# Results for films that contain oxygen: calculated band gap and ionisation energy

Listed below are the band gap and ionisation energy of 7 films that contain oxygen, as obtained from calculations at the HSE06@PBE level with GPAW 26.7.0. All structures were first relaxed using LDA, and the present calculations were performed on these relaxed structures.

```
crystal       crystal structure    film  band gap (eV)  ionisation energy (eV)
YClO(101)                P4/nmm   9.9 Å          5.866                   7.567
GeO2(0001)               P3_221   9.4 Å          4.896                   9.485
ZrO2(110)              I4_1/amd   4.2 Å          4.768                   6.476
Ga2O3(100)                 C2/m  17.7 Å          4.207                   8.313
SiGeN2O(010)                 Cc  11.2 Å          3.895                   7.500
Na4Br2O(001)             I4/mmm  21.8 Å          3.762                   5.417
Al2CO(11-20)              P-6m2   8.6 Å          3.354                   5.724
```

YClO(101) shows the largest band gap in the set, 5.866 eV, while the smallest band gap, 3.354 eV, is found for Al2CO(11-20). Crystals with a higher ionisation energy tend to have a larger band gap as well, although the trend is not without exceptions. An exception is GeO2(0001). Its ionisation energy (9.485 eV) is higher than that of YClO(101) (7.567 eV), yet its band gap, 4.896 eV, is smaller than the 5.866 eV of YClO(101).